Listed here are 12 crystals of space group P4/mmm and their volume per atom and density, each value calculated by VASP 6.6.1 with PBE.

| crystal | volume per atom (Å³) | density (g/cm³) |
|---|---|---|
| Sr2LaTaO6 | 16.5 | 5.96 |
| Nb2CuPt | 16.2 | 11.40 |
| Cs3RbCl4 | 35.9 | 3.61 |
| Li2AlPb | 19.1 | 5.38 |
| La2Al8Ni | 20.0 | 4.17 |
| HfSn2Pb3O9 | 14.1 | 9.25 |
| Ta2SiC | 14.2 | 11.77 |
| GeSnTeSe | 27.7 | 5.96 |
| Cs2YTa2O8 | 17.8 | 6.06 |
| K5NCl2 | 32.5 | 1.79 |
| CsZr2InO6 | 14.6 | 5.97 |
| Li2TiNb | 15.5 | 4.13 |

Cs3RbCl4 has the largest volume per atom at 35.9 Å³. HfSn2Pb3O9 has the smallest volume per atom at 14.1 Å³. On the whole, volume per atom runs against density: the higher the density, the smaller the volume per atom, with exceptions. GeSnTeSe and Li2TiNb go against this: GeSnTeSe has the higher density (5.96 g/cm³ against 4.13 g/cm³) but the larger volume per atom (27.7 Å³ against 15.5 Å³). GeSnTeSe has the larger volume per atom but is denser than Li2TiNb, because its atoms are heavier on average (99 u against 39 u). PBE tends to give slightly larger volumes than measured. Densities are then slightly too low.